Calculations with SIESTA at the PBE level supply the gap between filled and empty levels and maximum atomic spin moment of the 14 point defects in crystals that contain lead assembled in the table.

| crystal | crystal structure | defect | gap between filled and empty levels (eV) | max. spin moment of an atom (μB) |
|---|---|---|---|---|
| NbCoPb | Imm2 | 25% Fe, +3% biaxial strain in the (110) plane | 0.000 | 1.39 |
| BaAl4PbTe8 | P422 | Al vacancy (site 1 of 2), cell of 27 atoms | 0.000 | 0.19 |
| Mg4SnPbO8 | F-43m | Mg vacancy, cell of 27 atoms | 0.000 | 0.44 |
| SiPbB2O6 | R-3 | Sb-doped, cell of 40 atoms | 0.000 | 0.61 |
| TiPbSb2 | R3m | Ti-on-Pb antisite, cell of 28 atoms | 0.000 | 0.81 |
| PbO2 | P4_2/mnm | N-doped, cell of 24 atoms | 0.061 | 1.02 |
| HfSnPb2O6 | Amm2 | 8.33% N | 0.064 | 0.77 |
| Cs2CdPbCl6 | P4/mmm | Se-doped, cell of 40 atoms | 0.084 | 0.85 |
| La2PbS4 | I-42d | Sb-doped, cell of 28 atoms | 0.160 | 0.47 |
| Li2MgPbP2O8 | P-3 | 12.5% N | 0.500 | 0.81 |
| WMoPb2O8 | I-4 | Ga-doped, cell of 24 atoms | 0.514 | 0.54 |
| ScTaPb2O6 | Amm2 | Al-doped, cell of 30 atoms | 0.926 | 0.63 |
| ZrFe2PbO6 | R3 | Ca-doped, cell of 40 atoms | 0.961 | 3.76 |
| Si3PbO8 | C2 | F interstitial, cell of 25 atoms | 0.991 | 0.54 |

No consistent connection between the gap between filled and empty levels and the maximum atomic spin moment emerges from these data. A mean gap between filled and empty levels of 0.446 eV is found for the 9 crystals that contain oxygen, whereas the others reach an average of 0.049 eV.